Density of states near the Fermi level and Fermi velocity computed for crystals of two elements

For 16 crystals of two elements, the table reports density of states near the Fermi level and Fermi velocity as obtained from calculations with PBE. These calculations were carried out in SIESTA. The geometries used here come from an earlier relaxation with PBEsol. The mean atomic mass requires no calculation beyond the formula of each crystal.

| crystal | structure | mean atomic mass (u) | DOS within 0.2 eV of the Fermi level (states/eV per atom) | mean Fermi velocity (×10⁵ m/s) |
|---|---|---|---|---|
| PtBi2 | I4/mmm | 204.3 | 0.421 | 7.9 |
| HfAu2 | I4/mmm | 190.8 | 0.497 | 3.0 |
| Ta2W | Fmmm | 181.9 | 0.907 | 5.7 |
| SnPb | R-3m | 163.0 | 0.516 | 13.5 |
| TiW3 | P4/mmm | 149.8 | 0.680 | 6.1 |
| VPt2 | Immm | 147.0 | 0.677 | 4.7 |
| ZrHf | WC type | 134.9 | 0.883 | 3.4 |
| In2Cu | CdI2 type | 97.7 | 0.324 | 11.4 |
| Co3W | Cu3Au type | 90.2 | 0.920 | 2.2 |
| CoPd | P4/mmm | 82.7 | 1.222 | 3.2 |
| GaCu3 | Pmmm | 65.1 | 0.295 | 10.0 |
| FeCo2 | I4/mmm | 57.9 | 0.740 | 3.9 |
| FeNi2 | I4/mmm | 57.7 | 0.775 | 3.9 |
| Fe3Co | Pmm2 | 56.6 | 1.352 | 2.8 |
| Sc2V | P-6m2 | 47.0 | 1.013 | 2.8 |
| SiC | WC type | 20.0 | 0.288 | 10.8 |

SnPb shows the highest Fermi velocity in the table, with 13.5 ×10⁵ m/s. Co3W lies at the other end, with 2.2 ×10⁵ m/s. The data show a tendency for the density of states near the Fermi level and the Fermi velocity to move in opposite directions. A crystal with a higher density of states near the Fermi level mostly has a lower Fermi velocity. Ta2W runs against this tendency when compared with HfAu2. Its density of states near the Fermi level is higher, with 0.907 states/eV per atom as opposed to 0.497 states/eV per atom. Its Fermi velocity, however, is higher, with 5.7 ×10⁵ m/s as opposed to 3.0 ×10⁵ m/s. Averaged over the 4 crystals that contain cobalt, the Fermi velocity is 3.0 ×10⁵ m/s. For the rest of the table the mean is 6.9 ×10⁵ m/s.